The table that follows reports the density and volume per atom of 12 crystals of space group Pnma, each calculated with r2SCAN+SOC in the unnamed code.

| crystal | density (g/cm³) | volume per atom (Å³) |
|---|---|---|
| ThTe2 | 8.43 | 32.004 |
| TlAgSe | 8.79 | 24.642 |
| ThSe2 | 8.37 | 25.784 |
| PdGe | 9.22 | 16.128 |
| BaPb2 | 7.96 | 38.366 |
| ThSi | 8.88 | 24.324 |
| CoSi | 6.36 | 11.351 |
| RuSi | 7.98 | 13.430 |
| BaSi2 | 3.63 | 29.518 |
| PbCl2 | 5.74 | 26.812 |
| TlAgTe | 8.58 | 28.370 |
| TlAgS | 7.87 | 24.215 |

Within this table, the density and the volume per atom show no clear relation to each other. Since density is the mean atomic mass divided by the volume per atom, it can be computed directly from these two values. With u and Å³ as units, a factor of 1.6605 converts the result to g/cm³. The series TlAgS 24.215 Å³, TlAgSe 24.642 Å³, TlAgTe 28.370 Å³ differs only in one element, which descends its group, and the volume per atom rises with each step.